For 9 crystals of space group I-4m2 that contain phosphorus, the band gaps were calculated with LDA, using GPAW. The results are gathered in the table below. Before these calculations, the structures had been relaxed with another method, r2SCAN. Unlike the other columns, the mean atomic mass does not come from the calculations but from the formula of each crystal.

\begin{tabular}{lrr}
\hline
crystal & band gap (eV) & mean atomic mass (u) \\
\hline
Al2InP3 & 1.49 & 43.62 \\
Al2BP3 & 0.78 & 26.28 \\
Ga2BP3 & 0.59 & 40.53 \\
In2BP3 & 0.26 & 55.56 \\
AlGa2PN2 & 0.15 & 37.57 \\
GaIn2Bi2P & 0.00 & 124.72 \\
GaIn2As2P & 0.00 & 80.03 \\
In3AsP2 & 0.00 & 80.22 \\
AlIn2PN2 & 0.00 & 52.60 \\
\hline
\end{tabular}

The series Al2BP3 0.78 eV, Ga2BP3 0.59 eV, In2BP3 0.26 eV differs in a single element, taken further down the same group each time. Along it the band gap drops at every step. The mean atomic mass and the band gap tend to move in opposite directions: where the mean atomic mass is higher, the band gap is mostly smaller. Al2InP3 and AlGa2PN2 are one example that goes against this tendency. Al2InP3 has the higher mean atomic mass (43.62 u against 37.57 u), but its band gap is larger: 1.49 eV against 0.15 eV. Among the crystals, 4 contain aluminium. Their mean band gap is 0.60 eV, against 0.17 eV for the other crystals. Not every crystal in this list has necessarily been made, and calculations like these cannot show whether it can be. Some exist only on paper.